# The density of states near the Fermi level and defect formation energy of tantalum vacancies

The table below collects the density of states near the Fermi level and defect formation energy of 10 tantalum vacancies, all of which were calculated with r2SCAN+D3(BJ) in GPAW 26.7.0.

```
crystal     crystal structure                                               defect  DOS within 0.4 eV of the Fermi level (states/eV per atom)  defect formation energy (eV)
TaWSe2S2                 P3m1                         Ta vacancy, cell of 23 atoms                                                       0.24                           4.6
Ta2Se                  P4/nmm           Ta vacancy (8-fold site), cell of 23 atoms                                                       0.44                           1.0
HfTaTe4                 P-3m1                         Ta vacancy, cell of 23 atoms                                                       0.40                           1.8
Ta2Mo2Se7S               P3m1  Ta vacancy (next to 3 S and 3 Se), cell of 35 atoms                                                       0.27                           4.3
TaWSe3S                  P3m1                         Ta vacancy, cell of 23 atoms                                                       0.22                           4.0
TaMoTeS3                 P3m1                         Ta vacancy, cell of 23 atoms                                                       0.36                           5.8
Ta2WMoS8                 Pmm2           Ta vacancy (site 2 of 2), cell of 23 atoms                                                       0.48                           7.0
TaSe2                P6_3/mmc           Ta vacancy (site 2 of 2), cell of 35 atoms                                                       0.50                           1.7
TaSnSe4                  P2/m                         Ta vacancy, cell of 23 atoms                                                       0.30                           4.1
TaWSe4                  P-3m1                         Ta vacancy, cell of 35 atoms                                                       0.32                           4.6
```

No clear relation between the defect formation energy and the density of states near the Fermi level emerges from these results. Averaging the density of states near the Fermi level separately gives 0.33 states/eV per atom for the 7 crystals that contain selenium and 0.41 states/eV per atom for the rest of the table.

All defects are treated as neutral, with their energies given for the exchange of atoms with the pure elements.